The table lists 12 crystals of space group P-43m that contain phosphorus. For each, it gives the minimum optical phonon frequency, elastic constant C44, elastic constant C11 and shear modulus. All values were calculated with PET-OMat-S in UPET 0.3.1.

<table>
<tr><th>crystal</th><th>min. optical phonon at Γ (cm⁻¹)</th><th>C44 (GPa)</th><th>C11 (GPa)</th><th>shear modulus (GPa)</th></tr>
<tr><td>B4PN3</td><td>462.4</td><td>283.6</td><td>556.22</td><td>250</td></tr>
<tr><td>GaB3P4</td><td>179.7</td><td>113.4</td><td>231.44</td><td>97</td></tr>
<tr><td>Al4PN3</td><td>231.3</td><td>110.1</td><td>225.38</td><td>83</td></tr>
<tr><td>Zr4Co4Sb3P</td><td>97.4</td><td>69.9</td><td>265.33</td><td>82</td></tr>
<tr><td>In3BP4</td><td>72.5</td><td>49.6</td><td>111.32</td><td>40</td></tr>
<tr><td>AlIn3P4</td><td>64.2</td><td>44.9</td><td>94.49</td><td>34</td></tr>
<tr><td>GaIn3P4</td><td>63.6</td><td>44.2</td><td>92.25</td><td>34</td></tr>
<tr><td>Y3BePS4</td><td>64.8</td><td>38.1</td><td>96.80</td><td>29</td></tr>
<tr><td>Mg3Cu3P4</td><td>71.7</td><td>23.2</td><td>107.35</td><td>24</td></tr>
<tr><td>In4Sb3P</td><td>37.1</td><td>27.2</td><td>59.49</td><td>20</td></tr>
<tr><td>Zn3Cd3P4</td><td>27.8</td><td>12.7</td><td>90.55</td><td>17</td></tr>
<tr><td>Sc3BePS4</td><td>61.8</td><td>4.0</td><td>83.27</td><td>5</td></tr>
</table>

The top value of the minimum optical phonon frequency belongs to B4PN3: 462.4 cm⁻¹. The bottom value belongs to Zn3Cd3P4: 27.8 cm⁻¹. Compare the elastic constant C11 with the minimum optical phonon frequency. Crystals with a higher elastic constant C11 mostly have a higher minimum optical phonon frequency too. This is a tendency, not a rule. An exception is Zr4Co4Sb3P compared with Al4PN3. Its elastic constant C11 is higher: 265.33 GPa versus 225.38 GPa. Its minimum optical phonon frequency is lower: 97.4 cm⁻¹ versus 231.3 cm⁻¹. 3 of the crystals contain boron. Their mean minimum optical phonon frequency is 238.2 cm⁻¹. For the others it is 80.0 cm⁻¹.